### Point defects in crystals that contain tellurium and their computed change in volume per atom and maximum gap near the Fermi level

We calculated change in volume per atom and maximum gap near the Fermi level for 14 point defects in crystals that contain tellurium. The method was r2SCAN, and the program was VASP.

| crystal | crystal structure | defect | change in volume (%) | max. gap near the Fermi level (eV) |
|---|---|---|---|---|
| MgTe | wurtzite | 6.25% Be | −2.433 | 3.134 |
| Li2ZrTeO6 | R3 | Mg-doped, cell of 40 atoms | 1.767 | 2.780 |
| Zn2TeSe | P-4m2 | Cl-doped, cell of 32 atoms | 1.268 | 1.428 |
| LaTeCl | Pnma | 25% Br | −1.433 | 1.387 |
| Cd2TeSe | Pmn2_1 | 12.5% I | 1.633 | 0.923 |
| ZnTe | P6_422 | 8.33% As | −2.125 | 0.888 |
| Cd4TeSe2S | Pmm2 | 12.5% P | −0.901 | 0.867 |
| MgCd2Te2Se | P3m1 | Cl-doped, cell of 24 atoms | 1.781 | 0.855 |
| ZnCdTeSe | Pmm2 | 12.5% In | 1.173 | 0.807 |
| SrGa2Te4 | Cccm | 16.7% La | −1.027 | 0.644 |
| CdHg2Te3 | Imm2 | Bi-doped, cell of 30 atoms | 2.501 | 0.458 |
| VAg3Te4 | P-43m | 12.5% Bi | −0.047 | 0.379 |
| HfCu2Te3 | C2/m | Ag-doped, cell of 24 atoms | 1.506 | 0.294 |
| CdCu2SnTe4 | I-42m | 12.5% S | −4.048 | 0.218 |

For the maximum gap near the Fermi level, CdCu2SnTe4 with 12.5% S marks the low end of the table and MgTe with 6.25% Be the high end. No clear pattern links the maximum gap near the Fermi level to the change in volume per atom in this set. Consider Cd4TeSe2S with 12.5% P and Cl-doped MgCd2Te2Se. Their maximum gap near the Fermi level is almost equal, at 0.867 eV and 0.855 eV. Their change in volume per atom is not, at −0.901 % and 1.781 %.